The table below lists the formation energy, Young's modulus, transverse speed of sound and longitudinal speed of sound of 9 crystals that contain sulfur, all of which were calculated with SevenNet-l3i5 in SevenNet 0.13.0.

| crystal | structure | formation energy (eV/atom) | Young's modulus (GPa) | transverse speed of sound (km/s) | longitudinal speed of sound (km/s) |
|---|---|---|---|---|---|
| Sn2SN2 | Immm | 0.124 | 125.25 | 2.933 | 5.39 |
| Li2TaNbS6 | R-3 | −0.936 | 77.84 | 2.711 | 4.81 |
| Zn3TeSeS | P3m1 | −0.618 | 49.02 | 1.925 | 3.95 |
| BaSO3 | Pnma | −2.187 | 47.03 | 2.064 | 3.93 |
| Na2LiGa3Se3S3 | P31c | −0.771 | 29.68 | 1.612 | 3.93 |
| Zn4Te2SeS | P4/mmm | −0.268 | 65.09 | 2.017 | 3.85 |
| ZnHgS2 | P3m1 | −0.435 | 50.73 | 1.795 | 3.74 |
| Sn3Te2S | P-3m1 | −0.320 | 55.72 | 1.901 | 3.49 |
| GePb5Se2S4 | C2/m | −0.472 | 64.71 | 1.868 | 3.44 |

At the upper end of the transverse speed of sound values stands Sn2SN2 with 2.933 km/s, and at the lower end stands Na2LiGa3Se3S3 with 1.612 km/s. On the whole, the longitudinal speed of sound is higher where the transverse speed of sound is higher, even if not every pair of crystals follows this pattern. An exception to the trend appears when Sn3Te2S is compared with Na2LiGa3Se3S3. The transverse speed of sound of Sn3Te2S, 1.901 km/s, is higher than that of Na2LiGa3Se3S3, 1.612 km/s, and still its longitudinal speed of sound is lower, 3.49 km/s against 3.93 km/s. The mean transverse speed of sound amounts to 1.856 km/s among the 4 crystals that contain selenium and to 2.281 km/s among the remaining ones.